Effective hole mass and band gap in a set of crystals of space group R3m

The following table gives the effective hole mass and band gap for 7 crystals of space group R3m. The values are results of SCAN calculations run in VASP. The crystal structures had been relaxed with r2SCAN beforehand.

<table>
<tr><th>crystal</th><th>hole mass (mₑ)</th><th>band gap (eV)</th></tr>
<tr><td>ZnCd3Te3Se</td><td>0.205</td><td>0.677</td></tr>
<tr><td>Al5B2As7</td><td>0.219</td><td>0.683</td></tr>
<tr><td>GaBAsP</td><td>0.221</td><td>0.946</td></tr>
<tr><td>Zn3AlInO6</td><td>0.932</td><td>0.966</td></tr>
<tr><td>InBN2</td><td>0.351</td><td>1.123</td></tr>
<tr><td>ScZn3InO6</td><td>1.257</td><td>1.416</td></tr>
<tr><td>Al4CdAs4S</td><td>0.315</td><td>1.914</td></tr>
</table>

Of all crystals listed, Al4CdAs4S shows the largest band gap (1.914 eV). At the other end of the range stands ZnCd3Te3Se, with 0.677 eV. As a rule, though not without exceptions, a larger band gap is accompanied by a larger effective hole mass. Against this tendency, Al4CdAs4S has a larger band gap than Zn3AlInO6 (1.914 eV and 0.966 eV) but a smaller effective hole mass (0.315 mₑ and 0.932 mₑ).